# A look at lattice parameter a and band gap in crystals of space group Fm-3m that contain silicon

Using the unnamed code and PBEsol, we calculated the lattice parameter a and band gap for 9 crystals of space group Fm-3m that contain silicon, and the table shows the results.

```
crystal    a (Å)  band gap (eV)
Cu7Si      7.147            0.0
In2SiF6    8.396            3.7
Tl2SiF6    8.427            4.8
SiF3       7.757            4.1
Cs2SiF6    8.851            7.2
LiOsSi2O6  7.534            0.0
K2SiF6     8.089            7.5
MnCd2SiO6  7.293            0.4
TiCd2SiO6  7.398            0.4
```

There is a clear tendency here for a larger lattice parameter a to come with a larger band gap. The trend does not hold for Tl2SiF6 and K2SiF6. With 8.427 Å against 8.089 Å, Tl2SiF6 is the one whose lattice parameter a is larger, but its band gap is smaller (4.8 eV against 7.5 eV). Cs2SiF6 has the largest lattice parameter a in the table, at 8.851 Å, and Cu7Si the smallest, at 7.147 Å. Among the 5 crystals that contain fluorine, the mean lattice parameter a is 8.304 Å. The remaining crystals average 7.343 Å.

As a rule, the band gaps from PBEsol are smaller than measured values.